The table below lists the calculated maximum zone-centre phonon frequency without LO shift, volume per atom and minimum optical phonon frequency of 12 crystals that contain cadmium, obtained with SevenNet-l3i5 in SevenNet. Keep in mind that the mean atomic mass follows from the formula alone.

| crystal | max. phonon at Γ, no LO shift (cm⁻¹) | volume per atom (Å³) | mean atomic mass (u) | min. optical phonon at Γ (cm⁻¹) |
|---|---|---|---|---|
| MnCdS2 (Pmn2_1) | 286.3 | 24.15 | 58 | 37.4 |
| CdCu2SiS4 (Pmn2_1) | 487.4 | 19.54 | 49 | 49.1 |
| CdCu2GeTe4 (Ama2) | 210.7 | 29.46 | 103 | 33.7 |
| Mg2CdAsP (P3m1) | 286.8 | 21.25 | 53 | 85.1 |
| Zn4CdCuO6 (Cm) | 513.2 | 13.04 | 44 | 55.9 |
| Cd2PbSe2S (I-4m2) | 226.4 | 31.97 | 104 | 24.7 |
| LiDy4Cd2Re (R-3m) | 253.6 | 24.59 | 133 | 22.4 |
| Cd3Ni3Au2 (Pmmm) | 195.3 | 16.28 | 113 | 55.1 |
| ZnCdTe2 (P3m1) | 158.2 | 33.02 | 108 | 32.6 |
| CdPbTe2 (P3m1) | 135.3 | 41.96 | 144 | 14.2 |
| Cd3TeC (Pmmm) | 573.7 | 23.96 | 95 | −35.2 |
| Cd2TeSe (R3m) | 164.2 | 33.11 | 108 | 29.4 |

The maximum zone-centre phonon frequency without LO shift ranges from 135.3 cm⁻¹ for CdPbTe2 up to 573.7 cm⁻¹ for Cd3TeC. Maximum zone-centre phonon frequency without LO shift and mean atomic mass tend to move in opposite directions here, a higher maximum zone-centre phonon frequency without LO shift mostly coming with a lower mean atomic mass.

Compare LiDy4Cd2Re with ZnCdTe2. With 253.6 cm⁻¹ against 158.2 cm⁻¹, LiDy4Cd2Re has the higher maximum zone-centre phonon frequency without LO shift, and still its mean atomic mass is higher: 133 u against 108 u. Averaged over the 3 crystals that contain copper, the maximum zone-centre phonon frequency without LO shift comes to 403.8 cm⁻¹, compared with 253.3 cm⁻¹ for the rest. Any negative value in this table marks an imaginary phonon frequency. From it we conclude that the structure, as given, is not stable.